Calculated formation energy and mean nearest-neighbour distance of crystals of space group R3m that contain sulfur

The table below lists 10 crystals of space group R3m that contain sulfur with their formation energy and mean nearest-neighbour distance. All values were calculated with MACE-MPA-0 in MACE 0.3.16.

```
crystal,formation energy (eV/atom),mean nearest-neighbour distance (Å)
BiSbS3,0.33,2.7472
In4CdAs4S,-0.32,2.6380
VTl3Se3S,-0.57,2.5562
ZnHg4S5,-0.25,2.5220
AgAuSeS,0.11,2.4629
Ge4SeS7,-0.18,2.4394
ZnHgS2,-0.44,2.4162
Pt4TeS7,-0.34,2.4157
Zn4CdTeS4,-0.67,2.4043
Zn7Se3S4,-0.77,2.3932
```

If you compare pairs of crystals, the one with the larger mean nearest-neighbour distance mostly also has the higher formation energy. The tendency does not hold for In4CdAs4S and AgAuSeS. The mean nearest-neighbour distance of In4CdAs4S is 2.6380 Å and that of AgAuSeS is 2.4629 Å, but the formation energy of In4CdAs4S (-0.32 eV/atom) is lower than that of AgAuSeS (0.11 eV/atom). Among these crystals, BiSbS3 has the highest formation energy (0.33 eV/atom) and Zn7Se3S4 the lowest (-0.77 eV/atom).